Calculations with PBE in CP2K gave the band gap and effective electron mass shown here for 12 crystals of four elements. Structures: relaxed with r2SCAN prior to the calculations reported here. The mean atomic mass is not a calculated result. It follows from the chemical formula.

| crystal | band gap (eV) | mean atomic mass (u) | electron mass (mₑ) |
|---|---|---|---|
| Zr2HfPb3S9 (Cmmm) | 0.662 | 84.74 | 0.302 |
| Tl2SnAs2S6 (P-3) | 0.938 | 79.06 | 0.418 |
| Mg3Zn2Cd3Se8 (Pm) | 1.203 | 73.29 | 0.113 |
| Cs2InAgF6 (Fm-3m) | 2.102 | 60.25 | 0.436 |
| Lu2ScAlO6 (I4/m) | 3.662 | 51.79 | 0.915 |
| Mg3Zn2Cd3S8 (Pm) | 1.866 | 49.84 | 0.185 |
| NaLaSn2O6 (I-42m) | 1.868 | 49.53 | 0.296 |
| La2Y2Sc2O9 (P3m1) | 2.802 | 45.97 | 1.507 |
| MgGe2TeO6 (Fm-3m) | 2.096 | 39.32 | 0.327 |
| CaCd3C4O12 (P-1) | 3.118 | 30.87 | 0.727 |
| NaAlSiO4 (P6_3) | 4.180 | 20.29 | 0.505 |
| NaHSO4 (P2_1/c) | 5.825 | 17.15 | 0.557 |

Of all entries, La2Y2Sc2O9 has the largest effective electron mass, 1.507 mₑ, and Mg3Zn2Cd3Se8 the smallest effective electron mass, 0.113 mₑ. Where the effective electron mass is larger, the band gap is mostly larger as well.

Against the trend, Tl2SnAs2S6, although its effective electron mass (0.418 mₑ) is larger than that of NaLaSn2O6 (0.296 mₑ), has a band gap of 0.938 eV, which is smaller than the 1.868 eV of NaLaSn2O6. The comparison of La2Y2Sc2O9 with NaAlSiO4 is also not in line with the tendency: La2Y2Sc2O9 has the larger effective electron mass of the two (1.507 mₑ for La2Y2Sc2O9, 0.505 mₑ for NaAlSiO4), and nevertheless its band gap is smaller (2.802 eV for La2Y2Sc2O9, 4.180 eV for NaAlSiO4). For the 3 entries that contain magnesium, the mean effective electron mass is 0.208 mₑ, compared with 0.629 mₑ for all other entries.